For 11 crystals that contain silicon, the density and formation energy were computed at the MACE-MPA-0 level in MACE and are listed here. The mean atomic mass needed no calculation beyond the formula.

| crystal | structure | density (g/cm³) | formation energy (eV/atom) | mean atomic mass (u) |
|---|---|---|---|---|
| NbWSiC | P4/mmm | 9.79 | 0.38 | 79.2 |
| Si5Ge2Sn3 | Cm | 4.30 | 0.10 | 64.2 |
| NbSiCN | P4/mmm | 5.72 | -0.04 | 36.8 |
| HfNiSi4 | P2/c | 6.40 | -0.25 | 58.3 |
| SiGe5N8 | Pm | 4.85 | -0.28 | 35.9 |
| WMo2Si5Ge | Cm | 7.86 | -0.39 | 65.4 |
| TiCr2Si6 | C222 | 4.70 | -0.39 | 35.6 |
| ZrCuSi2 | P4/nmm | 5.64 | -0.55 | 52.7 |
| Zr2Ni2PtRuSi4 | C222 | 7.95 | -0.83 | 70.8 |
| Ti2SiO6 | C2 | 2.34 | -3.09 | 24.4 |
| ZrHfSiO6 | P222_1 | 3.43 | -3.17 | 43.8 |

In most cases, the crystals with the higher mean atomic mass also showed the higher density. Comparing Si5Ge2Sn3 with NbSiCN gave an exception. Si5Ge2Sn3 had a higher mean atomic mass, 64.2 u against 36.8 u, and still a density that was lower, 4.30 g/cm³ against 5.72 g/cm³. Si5Ge2Sn3 came out less dense than NbSiCN despite its heavier atoms. The reason was its larger volume per atom, 24.796 Å³ compared with 10.663 Å³. We saw the same kind of deviation for ZrHfSiO6 and SiGe5N8. Here ZrHfSiO6 showed the higher mean atomic mass (43.8 u, compared with 35.9 u for SiGe5N8), but the density computed for ZrHfSiO6, 3.43 g/cm³, was lower than the 4.85 g/cm³ computed for SiGe5N8. ZrHfSiO6 was less dense than SiGe5N8 even though its atoms were heavier. They took up more room, 21.189 Å³ per atom against 12.301 Å³, and that accounted for the difference. Si5Ge2Sn3 and WMo2Si5Ge had nearly the same mean atomic mass (64.2 u and 65.4 u) but clearly different densities (4.30 g/cm³ and 7.86 g/cm³). Of the crystals in the table, NbWSiC had the highest density (9.79 g/cm³) and Ti2SiO6 the lowest density (2.34 g/cm³).